Below are the ionisation energy and band gap of 10 films that contain scandium. These were computed, not measured. We used HSE06 as run in VASP 6.6.1. The crystal structures had been relaxed with LDA before these calculations.

```
crystal           crystal structure                    film  ionisation energy (eV)  band gap (eV)
ScAlN2(110)                  P4/mmm                   6.4 Å                   4.162          2.377
ScInN2(110)                  P4/mmm                   9.0 Å                   4.204          1.086
ScIn3Te4(100)                     –  8 Å, Te at the surface                   5.252          0.943
Sc2AlN3(001)                   Cmcm                   8.7 Å                   4.133          1.804
YScAlN3(11-20)                 P3m1                   9.5 Å                   3.701          1.984
Sc2InN3(11-20)                 P3m1                   5.2 Å                   4.621          1.952
ScInCu2O4(010)                 C2/m                   6.4 Å                   5.180          2.097
ScIn3Te2S2(100)                   –   8 Å, S at the surface                   5.896          1.286
Cs2NaScF6(110)                Fm-3m                  12.1 Å                   9.240          7.792
Sc2GeTe2Se2(100)               Imm2                   8.3 Å                   4.614          0.932
```

The band gap was largest for Cs2NaScF6(110) (7.792 eV) and smallest for Sc2GeTe2Se2(100) (0.932 eV). Band gap and ionisation energy showed no clear relation in this table.